The values of minimum direct gaps shown here for 12 crystals that contain gallium come from r2SCAN calculations carried out in GPAW. The geometries used here come from an earlier relaxation with PBE. The mean atomic mass depends only on the formula, so it is not an outcome of the calculations.

\begin{tabular}{lrr}
\hline
crystal & mean atomic mass (u) & minimum direct gap (eV) \\
\hline
AlGaO3 (R3c) & 29 & 4.420 \\
ScGaO3 (R32) & 33 & 4.314 \\
CsGaS2 (C2/c) & 67 & 3.533 \\
GaAlN2 (Pmn2\_1) & 31 & 3.370 \\
Sc2AlGaN4 (Cm) & 30 & 1.970 \\
Al3GaAs3P (Cm) & 51 & 1.888 \\
Ga5InP6 (Cm) & 54 & 1.452 \\
Ga3InN4 (P-43m) & 48 & 1.290 \\
AlGaBSb3 (C222\_1) & 79 & 0.757 \\
AlGaInAs3 (Imm2) & 73 & 0.743 \\
Ga2Au2Te3Se (Fmm2) & 124 & 0.411 \\
AlGa3Sb4 (P3m1) & 90 & 0.304 \\
\hline
\end{tabular}

On the whole, crystals with a larger minimum direct gap have a lower mean atomic mass, though the trend is not strict. This does not hold for CsGaS2 and Ga3InN4. The minimum direct gap of CsGaS2 is larger (3.533 eV against 1.290 eV), but its mean atomic mass of 67 u is higher than the 48 u of Ga3InN4. ScGaO3 and Sc2AlGaN4 go against the tendency as well. With 4.314 eV, ScGaO3 has the larger minimum direct gap (the figure for Sc2AlGaN4 is 1.970 eV), but at 33 u its mean atomic mass is higher than that of Sc2AlGaN4, 30 u. In this set, AlGa3Sb4 has the smallest minimum direct gap, at 0.304 eV, and AlGaO3 the largest minimum direct gap, at 4.420 eV.

These results say nothing about whether every crystal here can actually be made. Some are known only from calculations.